The table lists electron affinity and band gap for 9 films that contain carbon, all calculated with HSE06@PBE in GPAW. Geometries: taken from a prior relaxation with PBE.

| crystal | crystal structure | film | electron affinity (eV) | band gap (eV) |
|---|---|---|---|---|
| Ga2CS(11-20) | R3m | 3.5 Å | 3.629 | 2.3 |
| CO2(100) | P4_12_12 | 8.2 Å | 3.466 | 7.3 |
| SiPbC2(11-20) | P6_3mc | 6.8 Å | 3.080 | 0.9 |
| SiC(110) | zinc blende | 15.4 Å, H-capped | 3.040 | 2.6 |
| Al2CO(11-20) | P-6m2 | 10.4 Å | 2.560 | 3.3 |
| SnC(110) | zinc blende | 5.4 Å, H-capped | 2.113 | 3.1 |
| Li2CO3(001) | C2/c | 11.5 Å | 0.721 | 6.8 |
| K2PdC2(11-20) | P-3m1 | 5.2 Å | 0.680 | 1.8 |
| Cs2PdC2(11-20) | P-3m1 | 5.7 Å | 0.679 | 1.7 |

The band gap does not follow the electron affinity in any obvious way across these crystals.